**Crystals of space group R32 that contain oxygen compared by band gaps**

The table below lists the band gaps of 12 crystals of space group R32 that contain oxygen, as calculated with HSE06 in VASP 6.6.1. The crystal structures had been relaxed beforehand with another method, PBEsol. Unlike the other columns, the mean atomic mass was not calculated but taken from the formula.

| crystal | mean atomic mass (u) | band gap (eV) |
|---|---|---|
| Y2ZrPbO6 | 57 | 3.0 |
| SrZrAl2O6 | 33 | 5.1 |
| ScInO3 | 42 | 4.5 |
| BaHfAl2O6 | 47 | 4.7 |
| ScAlO3 | 24 | 6.4 |
| ScGaO3 | 33 | 5.7 |
| GaInO3 | 47 | 3.3 |
| LaSc3B4O12 | 25 | 6.5 |
| LaDyAl2O6 | 45 | 5.1 |
| Y2SnPbO6 | 60 | 2.2 |
| ZrCdO3 | 50 | 4.1 |
| CaHfAl2O6 | 37 | 5.5 |

No crystal in the table exceeds LaSc3B4O12 in band gap, which reaches 6.5 eV there, and none falls below Y2SnPbO6, at 2.2 eV. As a rule, though not always, the crystals whose mean atomic mass is higher are those whose band gap is smaller.

The tendency has exceptions. One is CaHfAl2O6, which has a higher mean atomic mass than SrZrAl2O6 (37 u against 33 u) but a band gap of 5.5 eV, larger than the 5.1 eV of SrZrAl2O6. Dividing the table into the 4 crystals that contain scandium and those that do not gives mean band gap values of 5.8 eV and 4.1 eV respectively. Along ScAlO3 6.4 eV, ScGaO3 5.7 eV, ScInO3 4.5 eV, where one element moves down its group while the rest stay the same, the band gap decreases step by step.